## Results for crystals that contain carbon: density of states near the Fermi level and Fermi velocity

Calculations with PBE in GPAW have given us the density of states near the Fermi level and Fermi velocity of 11 crystals that contain carbon, which are set out in the table below. All calculations start from structures that had previously been relaxed with PBEsol. No calculation stands behind the mean atomic mass, which we obtained from the formula of each crystal.

```
crystal    structure  DOS within 0.2 eV of the Fermi level (states/eV per atom)  mean atomic mass (u)  mean Fermi velocity (×10⁵ m/s)
SiC          WC type                                                       0.28                    20                          10.781
Ti2CN         P4/mmm                                                       0.31                    30                           6.089
TaNbC2          R-3m                                                       0.33                    74                           7.526
Zr2SiC          R-3m                                                       0.34                    56                           5.773
TaC      zinc blende                                                       0.36                    96                           6.934
HfWSiC           R3m                                                       0.39                   101                           3.895
TiVC2           R-3m                                                       0.41                    31                           4.178
TiSiSnC         Pmm2                                                       0.66                    52                           2.613
TaVCN           Pmm2                                                       0.72                    64                           2.635
TiWC2           Pmm2                                                       0.82                    64                           2.655
VC           WC type                                                       0.91                    31                           2.522
```

The density of states near the Fermi level ranges from 0.28 states/eV per atom for SiC up to 0.91 states/eV per atom for VC. There is a general tendency for the Fermi velocity to be lower where the density of states near the Fermi level is higher, even if not every crystal follows it. This tendency does not hold everywhere. TiWC2 has a higher density of states near the Fermi level than TiSiSnC (0.82 states/eV per atom against 0.66 states/eV per atom), yet its Fermi velocity of 2.655 ×10⁵ m/s is higher than the 2.613 ×10⁵ m/s of TiSiSnC. The 3 crystals that contain vanadium have a mean density of states near the Fermi level of 0.68 states/eV per atom, against 0.44 states/eV per atom for the remaining ones.